Listed below are 8 sheets that contain bismuth together with their interlayer binding energy and minimum direct gap. These values were obtained from calculations with PBE+D3(BJ) performed in Quantum ESPRESSO 7.5.

```
crystal,form,binding energy of the two layers (J/m²),minimum direct gap (eV)
Bi2Se2S,"turned 180°, Se over Bi",0.37,0.62
BiSbTe2Se,"turned 180°, Te over Se",0.42,0.54
BiSbS3,"turned 180°, S over Bi",0.34,0.67
Bi2TeSe2,"turned 180°, Se over Te",0.38,0.79
Bi2Te2Se,"parallel, Te over Bi",0.38,0.70
BiSbTe3,"parallel, Te over a deeper Te",0.47,0.49
BiSbTe2S,"turned 180°, Te over Te",0.24,0.85
Bi2Te3,"parallel, Te over a deeper Te",0.45,0.60
```

The minimum direct gap ranged from 0.49 eV for BiSbTe3 to 0.85 eV for BiSbTe2S. On the whole, the minimum direct gap decreased as the interlayer binding energy increased, so that crystals with a higher interlayer binding energy mostly had a smaller minimum direct gap. This did not hold for Bi2TeSe2 and BiSbS3. The interlayer binding energy of Bi2TeSe2, 0.38 J/m², exceeded that of BiSbS3, 0.34 J/m², but the minimum direct gap of Bi2TeSe2 was larger, at 0.79 eV against 0.67 eV.